Data for crystals that contain praseodymium: formation energies

I used VASP 6.6.1 with PBE to calculate the formation energies of 12 crystals that contain praseodymium. The table collects the results. No calculation was needed for the mean atomic mass, since the formula fixes it.

| crystal | structure | mean atomic mass (u) | formation energy (eV/atom) |
|---|---|---|---|
| PrTb2Co2Ge3 | Cmcm | 99 | −0.66 |
| Pr3GaCo3 | Cmcm | 96 | −0.19 |
| Pr2Cr12Ni9C6 | Fm-3m | 52 | 0.15 |
| Pr2FeS4 | R-3m | 67 | −1.65 |
| Pr4NdZn3Ni2 | P4/mmm | 102 | −0.26 |
| PrEr4Co6Sn11 | Cmmm | 112 | −0.35 |
| Pr2Mn3CoGe4 | P-4m2 | 80 | −0.47 |
| PrCr9Ge4 | I4/mcm | 64 | −0.06 |
| Pr2Ni3Si3Ge2 | Ibam | 69 | −0.71 |
| Pr3Ni6Si2 | Im-3m | 76 | −0.51 |
| PrNiAs | P6_3/mmc | 92 | −1.02 |
| Pr2MnIr5B2 | P4/mbm | 132 | −0.42 |

Sorting the crystals by mean atomic mass does not bring their formation energy into any recognisable order. No crystal here has a formation energy above that of Pr2Cr12Ni9C6 (0.15 eV/atom) or below that of Pr2FeS4 (−1.65 eV/atom).